# Values of electron affinity and minimum direct gap calculated for films with (100) faces that contain antimony

Below are the electron affinity and minimum direct gap of 7 films with (100) faces that contain antimony, obtained from r2SCAN calculations in VASP. All structures were first relaxed with PBEsol and then used for these calculations.

```
crystal,crystal structure,film,electron affinity (eV),minimum direct gap (eV)
In2BSb3(100),Imm2,6.3 Å,4.490,0.3
AlGaInBiSb4(100),I-4,6.4 Å,4.133,0.8
AlGaInSb3(100),Imm2,11.1 Å,4.082,0.8
Al2Ga3Sb5(100),Imm2,8.7 Å,4.037,0.8
In3SbAsP(100),Imm2,10.9 Å,4.035,0.8
Ga2InSbP2(100),I-4m2,8.2 Å,3.978,0.9
Ga2In3SbAs4(100),Imm2,8.5 Å,3.889,1.1
```

Ordered by electron affinity, the crystals fall roughly into the reverse order of minimum direct gap. Among these crystals, the electron affinity is largest for In2BSb3(100) (4.490 eV) and smallest for Ga2In3SbAs4(100) (3.889 eV).